The table below lists the defect formation energy and maximum shift of a host atom of 16 lithium interstitials, as calculated with PBEsol in GPAW.

| crystal | crystal structure | defect | defect formation energy (eV) | max. shift of a host atom (Å) |
|---|---|---|---|---|
| CsBr | CsCl type | Li interstitial, cell of 33 atoms | 2.2 | 0.5 |
| Li4RhH4 | I4/m | Li interstitial, cell of 37 atoms | 1.6 | 0.4 |
| GaInS3 | R32 | Li interstitial, cell of 31 atoms | -1.1 | 0.3 |
| SnPb2Se3 | P-3m1 | Li interstitial, cell of 25 atoms | -0.2 | 0.3 |
| CaSe | rock salt | Li interstitial, cell of 33 atoms | 0.9 | 0.2 |
| GeS2 | I-42d | Li interstitial, cell of 31 atoms | -0.8 | 0.2 |
| AlAs | wurtzite | Li interstitial, cell of 49 atoms | 0.4 | 0.1 |
| Ga2TeS2 | I4_1md | Li interstitial, cell of 31 atoms | -0.3 | 0.1 |
| GaB2As3 | P3m1 | Li interstitial, cell of 25 atoms | 1.0 | 0.1 |
| Ga2SbAs | P-4m2 | Li interstitial, +2.4% biaxial strain in the (001) plane, cell of 33 atoms | -0.4 | 0.1 |
| Ge | diamond | Li interstitial, cell of 33 atoms | 0.2 | 0.1 |
| Mg2Ge | antifluorite | Li interstitial, cell of 25 atoms | 0.0 | 0.1 |
| SiGe3 | P3m1 | Li interstitial, cell of 37 atoms | 0.0 | 0.1 |
| ZnGeAs2 | R3m | Li interstitial, cell of 29 atoms | -0.9 | 0.1 |
| InAs | zinc blende | Li interstitial, cell of 33 atoms | -0.2 | 0.1 |
| Al2AsP | R3m | Li interstitial, cell of 29 atoms | 0.2 | 0.1 |

Sorting the crystals by defect formation energy gives no recognizable order in the maximum shift of a host atom. Of the crystals in the table, 3 contain sulfur. Their mean defect formation energy is -0.7 eV, and that of the others 0.4 eV.

The defects are neutral, and their energies refer to atoms exchanged with the pure elements.